### Comparison of mean nearest-neighbour distance and surface energy across films that contain barium

The table lists the mean nearest-neighbour distance and surface energy of 13 films that contain barium, calculated with PET-OMat-S in UPET 0.3.1.

| crystal | crystal structure | film | mean nearest-neighbour distance (Å) | surface energy (J/m²) |
|---|---|---|---|---|
| CsBaI3(010) | Pnma | 10.5 Å | 3.4810 | 0.146 |
| BaSe(001) | rock salt | 9.9 Å | 3.2936 | 0.291 |
| BaGe2(110) | I4_1/amd | 8.4 Å | 2.7780 | 0.453 |
| Ba2ScAsC(11-20) | P-6m2 | 8.3 Å | 2.7435 | 0.099 |
| BaSnS2(010) | P2_1/c | 18.1 Å | 2.7410 | 0.168 |
| BaPd2As2(100) | I4/mmm | 6.7 Å | 2.6866 | 0.565 |
| BaTaS3(10-10) | P6_3/mmc | 6.0 Å | 2.6199 | 0.186 |
| BaRu2As2(101) | I4/mmm | 7.8 Å | 2.6153 | 1.107 |
| BaNiS2(100) | P4/nmm | 10.8 Å | 2.4779 | 0.576 |
| BaMn2P2(101) | I4/mmm | 7.3 Å | 2.4522 | 1.067 |
| Ba2CaOsO6(110) | Fm-3m | 6.0 Å | 2.1231 | 0.878 |
| BaZnO2(10-10) | P3_121 | 11.9 Å | 2.1009 | 0.756 |
| BaLi4N2(110) | I4_1/amd | 4.1 Å | 1.9748 | 1.003 |

Of all entries, CsBaI3(010) has the largest mean nearest-neighbour distance, at 3.4810 Å. BaLi4N2(110) has the smallest, at 1.9748 Å. A higher surface energy generally goes with a smaller mean nearest-neighbour distance. An exception is BaRu2As2(101). With a higher surface energy than BaZnO2(10-10) (1.107 J/m² and 0.756 J/m²), it has the larger mean nearest-neighbour distance (2.6153 Å and 2.1009 Å). The same holds for BaSe(001) relative to Ba2ScAsC(11-20). At 0.291 J/m², its surface energy is higher than the 0.099 J/m² of Ba2ScAsC(11-20), yet its mean nearest-neighbour distance, 3.2936 Å, is larger than the 2.7435 Å of Ba2ScAsC(11-20).